The values in this table were calculated, not taken from elsewhere: surface energy, work function and mean nearest-neighbour distance for 16 films with (110) faces, from r2SCAN runs in the unnamed code.

```
crystal          crystal structure    film  surface energy (J/m²)  work function (eV)  mean nearest-neighbour distance (Å)
Na2CdSi(110)                 F-43m   9.9 Å                    0.4               2.646                                 2.80
Zr2CN(110)                  P4/mmm  13.8 Å                    1.6               2.885                                 2.27
ZrSi2(110)                    Fddd   8.8 Å                    2.0               3.843                                 2.54
ThGa4Co(110)                  Cmcm   4.0 Å                    1.3               3.875                                 2.43
HfTiSi2Ge2(110)               F222   8.6 Å                    1.9               4.115                                 2.53
TiVSi2Ge2(110)                F222  10.3 Å                    2.0               4.152                                 2.50
MgTi(110)                CsCl type   7.1 Å                    1.6               4.223                                 2.82
TiTa3(110)                   Fm-3m   4.7 Å                    2.3               4.465                                 2.65
TiNbRu2(110)                P4/mmm   8.6 Å                    2.4               4.483                                 2.61
WMoN(110)                     P2/m   4.9 Å                    1.8               4.638                                 2.00
TaAlCo2(110)               Heusler   4.2 Å                    2.7               4.661                                 2.42
MnAlCo2(110)               Heusler   9.9 Å                    2.4               4.742                                 2.43
Al2RhRu(110)                P4/mmm   4.2 Å                    2.5               4.788                                 2.53
Al2CoRu(110)               Heusler   4.2 Å                    2.6               4.805                                 2.48
AlCo(110)                CsCl type  10.0 Å                    2.5               4.941                                 2.41
PdPt2(110)                  I4/mmm   3.9 Å                    2.0               5.581                                 2.69
```

In terms of surface energy, TaAlCo2(110) was at the top with 2.7 J/m² and Na2CdSi(110) at the bottom with 0.4 J/m². There was a general tendency for a larger work function to go with a higher surface energy.

PdPt2(110) and TaAlCo2(110) did not fit this. The work function of PdPt2(110) was larger (5.581 eV against 4.661 eV), but its surface energy was lower, 2.0 J/m² against 2.7 J/m². The 5 crystals that contain aluminium had a mean surface energy of 2.5 J/m², against 1.8 J/m² for the rest.